### A computational survey of longitudinal speed of sound and minimum optical phonon frequency in crystals of three elements

This table lists 13 crystals of three elements together with their longitudinal speed of sound and minimum optical phonon frequency, each computed with PBE as implemented in GPAW.

| crystal | longitudinal speed of sound (km/s) | min. optical phonon at Γ (cm⁻¹) |
|---|---|---|
| CsNaF2 (R-3m) | 3.203 | 67.05 |
| Ti2PBr (P-6m2) | 5.842 | 145.63 |
| MnAs2O6 (P-31m) | 6.581 | 147.26 |
| GaAlSb2 (R3m) | 4.295 | 46.39 |
| ScAlO3 (R3c) | 8.919 | 230.37 |
| Na3ICl2 (P-3m1) | 3.589 | 55.66 |
| ZnHg2Te3 (Imm2) | 2.904 | 24.10 |
| MgMnF4 (Cmmm) | 6.312 | 62.93 |
| Y2Se2S (P-6m2) | 4.337 | -40.32 |
| Li3PSe4 (I-42m) | 3.565 | 50.86 |
| Ag2BrCl (P4/mmm) | 2.980 | 27.64 |
| Mg4PCl5 (P-62m) | 4.955 | 69.72 |
| LiZnN (half-Heusler) | 6.887 | 321.35 |

In broad terms, the minimum optical phonon frequency tends to be higher where the longitudinal speed of sound is higher. Comparing Y2Se2S with CsNaF2 illustrates a departure from the trend. With a longitudinal speed of sound of 4.337 km/s against 3.203 km/s, Y2Se2S might be expected to follow the pattern, yet its minimum optical phonon frequency of -40.32 cm⁻¹ is lower than the 67.05 cm⁻¹ found for CsNaF2. Across the table, the longitudinal speed of sound spans from 2.904 km/s in ZnHg2Te3 up to 8.919 km/s in ScAlO3. Negative entries in the phonon frequency table denote imaginary frequencies, indicating that the structure is not stable in this form.